The mean nearest-neighbour distance and surface energy of 13 films that contain oxygen were computed in UPET at the PET-OMAD-S level and are listed here.

```
crystal        crystal structure    film  mean nearest-neighbour distance (Å)  surface energy (J/m²)
ZrTi2N2O(110)               I4mm   4.4 Å                               2.0923                    1.1
WO3(11-20)                P6/mmm  12.4 Å                               1.8225                    1.3
SnO2(100)               P4_2/mnm  11.9 Å                               2.0427                    1.3
LiAlO2(11-20)               R-3m   8.4 Å                               1.8787                    2.2
TiO2(010)                 P2_1/c   7.3 Å                               1.8325                    1.9
ZrTiO4(110)                 C2/m   3.7 Å                               1.8556                    0.7
TiGeO4(010)                 Cmmm   9.8 Å                               1.8784                    1.2
GeO2(0001)                P3_121  17.1 Å                               1.7472                    0.6
TiSnO4(110)               I4_1md   4.7 Å                               1.8784                    1.0
TaNbO5(100)               Pmn2_1   7.7 Å                               1.8663                    0.7
NbWO4(100)                 I-4m2   6.0 Å                               1.9400                    1.4
CuBiSeO(100)              P4/nmm   3.9 Å                               2.2198                    0.5
Ge2N2O(010)               Cmc2_1   5.8 Å                               1.7585                    1.6
```

In this table, the surface energy and the mean nearest-neighbour distance show no clear relation. The highest surface energy in the table belongs to LiAlO2(11-20), at 2.2 J/m², and the lowest to CuBiSeO(100), at 0.5 J/m².